For 7 crystals of space group C2/m, the formation energy, density and volume per atom were calculated with PBEsol using Quantum ESPRESSO 7.5. The results are given in the table.

```
crystal     formation energy (eV/atom)  density (g/cm³)  volume per atom (Å³)
WMoSi2Ge2                      -0.3078             9.45                14.092
Ti3Al2Co2                      -0.3511             5.45                13.738
NiRuSi4                        -0.4596             5.53                13.620
CrMo5N6                        -0.6297             8.99                 9.475
GaIn2Cu3O6                     -1.2267             6.42                12.633
Hf3Ta2N5                       -1.6209            14.62                10.988
Ta2CoO6                        -2.2983             7.96                11.973
```

WMoSi2Ge2 has the highest formation energy of all entries, -0.3078 eV/atom, while Ta2CoO6 has the lowest formation energy, -2.2983 eV/atom. With some exceptions, the crystals with a higher formation energy are also those with a larger volume per atom. One deviation concerns CrMo5N6 and Ta2CoO6: with -0.6297 eV/atom against -2.2983 eV/atom, CrMo5N6 has the higher formation energy, yet its volume per atom, 9.475 Å³, is smaller than the 11.973 Å³ of Ta2CoO6.